## Volume per atom and density of crystals of two elements, calculated values

I calculated the volume per atom and density of 11 crystals of two elements with PW91 in Quantum ESPRESSO 7.5. The results are in the table. The mean atomic mass is not an output of the calculations but is fixed by the formula.

| crystal | structure | volume per atom (Å³) | density (g/cm³) | mean atomic mass (u) |
|---|---|---|---|---|
| HfC | rock salt | 12.591 | 12.562 | 95.3 |
| AlTl3 | P-6m2 | 28.305 | 9.388 | 160.0 |
| AlRu | CsCl type | 13.551 | 7.846 | 64.0 |
| YBi | rock salt | 31.672 | 7.809 | 148.9 |
| ScAs | rock salt | 20.595 | 4.833 | 59.9 |
| Ti2O3 | R-3c | 10.510 | 4.542 | 28.7 |
| CaCd | CsCl type | 28.171 | 4.494 | 76.2 |
| LiGa | Fd-3m | 15.373 | 4.140 | 38.3 |
| SiC | NiAs type | 8.496 | 3.918 | 20.0 |
| AlAs | wurtzite | 23.492 | 3.602 | 51.0 |
| ScP | rock salt | 18.722 | 3.367 | 38.0 |

YBi has the largest volume per atom in the table (31.672 Å³). The smallest volume per atom belongs to SiC (8.496 Å³). On the whole, the volume per atom is larger where the mean atomic mass is higher. Not every pair follows the tendency. HfC has a higher mean atomic mass than AlAs (95.3 u against 51.0 u), yet its volume per atom of 12.591 Å³ is smaller than the 23.492 Å³ of AlAs. Likewise, the mean atomic mass of AlRu is higher than that of ScP (64.0 u and 38.0 u), yet its volume per atom is smaller, with 13.551 Å³ for AlRu and 18.722 Å³ for ScP.